The table lists outward shift of the neighbours, maximum shift of a host atom and density of states near the Fermi level for 11 carbon vacancies. All values were calculated with PBEsol in VASP.

```
crystal     crystal structure                                               defect  mean outward shift of neighbours (Å)  max. shift of a host atom (Å)  DOS within 0.4 eV of the Fermi level (states/eV per atom)
Ta2NbC3                 P-3m1  C vacancy (next to 3 Nb and 3 Ta), cell of 23 atoms                                 0.039                           0.04                                                       0.36
Zr4CN3                  Pm-3m                          C vacancy, cell of 31 atoms                                 0.073                           0.07                                                       0.33
TaNbC2                   R-3m                          C vacancy, cell of 27 atoms                                 0.098                           0.10                                                       0.36
Ta2VC3                 I4/mmm   C vacancy (next to 5 Ta and 1 V), cell of 29 atoms                                 0.074                           0.14                                                       0.46
HfTiCN                  I-4m2  C vacancy (next to 4 Hf and 2 Ti), cell of 31 atoms                                 0.082                           0.18                                                       0.33
TaC                    P6_3mc            C vacancy (site 1 of 2), cell of 31 atoms                                -0.161                           0.23                                                       0.41
Si3Ge2C                 I-4m2                          C vacancy, cell of 29 atoms                                -0.013                           0.25                                                       0.22
Si2GeC                  P-4m2                          C vacancy, cell of 31 atoms                                -0.198                           0.33                                                       0.29
Si4GeC3                 P-43m                          C vacancy, cell of 31 atoms                                 0.081                           0.43                                                       0.05
Si3GeSnC3                P3m1            C vacancy (site 2 of 3), cell of 31 atoms                                -0.269                           1.31                                                       0.17
Si4Ge2SnC3                R3m           C vacancy (next to 4 Si), cell of 29 atoms                                -0.219                           1.44                                                       0.19
```

In general, the higher the density of states near the Fermi level, the smaller the maximum shift of a host atom. An exception is the C vacancy in TaC. It has a higher density of states near the Fermi level than the C vacancy in Zr4CN3 (0.41 states/eV per atom and 0.33 states/eV per atom), yet a larger maximum shift of a host atom (0.23 Å and 0.07 Å). The C vacancy in Ta2VC3 and the C vacancy in Ta2NbC3 break the tendency too. The C vacancy in Ta2VC3 has the higher density of states near the Fermi level, 0.46 states/eV per atom against 0.36 states/eV per atom. Yet its maximum shift of a host atom is larger: 0.14 Å against 0.04 Å. Crystals that contain germanium, 5 of them, have a mean maximum shift of a host atom of 0.75 Å. The remaining ones have a mean of 0.13 Å.